# Crystals of space group P3m1: elastic constant C12, maximum zone-centre phonon frequency without LO shift and longitudinal speed of sound

The table lists the elastic constant C12, maximum zone-centre phonon frequency without LO shift and longitudinal speed of sound of 7 crystals of space group P3m1. All values were calculated with PET-OMat-S in UPET 0.3.1.

| crystal | C12 (GPa) | max. phonon at Γ, no LO shift (cm⁻¹) | longitudinal speed of sound (km/s) |
|---|---|---|---|
| Ga2Cu3Ag | 96.36 | 213.0 | 3.9 |
| Ti2CrSiC4 | 132.56 | 753.7 | 8.1 |
| AlCo5Ag6 | 104.14 | 257.5 | 4.2 |
| GaInAsP | 40.31 | 321.1 | 4.6 |
| Co2BrN | 74.87 | 568.1 | 3.7 |
| ZrTiRuN3 | 168.21 | 596.5 | 7.3 |
| Mg2ZnCdO4 | 80.20 | 604.3 | 6.0 |

The longitudinal speed of sound of Ti2CrSiC4 is the highest in this set, at 8.1 km/s. At the other end, Co2BrN has a longitudinal speed of sound of 3.7 km/s. Sorting by longitudinal speed of sound roughly sorts the crystals by maximum zone-centre phonon frequency without LO shift as well. Where the longitudinal speed of sound is higher, the maximum zone-centre phonon frequency without LO shift is usually higher. Compare AlCo5Ag6 with Co2BrN. The longitudinal speed of sound is 4.2 km/s for AlCo5Ag6 and 3.7 km/s for Co2BrN. The maximum zone-centre phonon frequency without LO shift, however, is 257.5 cm⁻¹ for AlCo5Ag6 and 568.1 cm⁻¹ for Co2BrN, so that of AlCo5Ag6 is lower.